Crystals of four elements compared by formation energy and Debye temperature

The table below gives the calculated formation energy and Debye temperature of 8 crystals of four elements, obtained with MACE-MPA-0 in MACE.

```
crystal,formation energy (eV/atom),elastic Debye temperature (K)
B3SbAsP (Imm2),0.07,487
ZnBeSi2As4 (I-42m),-0.19,355
MnFePd3Pt3 (P2/m),-0.24,322
Ga3SbAsP (P3m1),-0.27,281
TaNbV2Ni12 (Fmm2),-0.27,439
Ni2Ru2Si3Ge (Pm),-0.49,479
CsRbCl2O6 (R3m),-0.94,176
Ba2TiRuO6 (Fm-3m),-2.57,507
```

At the top end, B3SbAsP reaches a formation energy of 0.07 eV/atom, and at the bottom end Ba2TiRuO6 has −2.57 eV/atom. The values give no clear sign that formation energy and Debye temperature are connected in this set. Splitting the table, the 3 crystals that contain arsenic give a mean formation energy of −0.13 eV/atom, the remainder −0.90 eV/atom.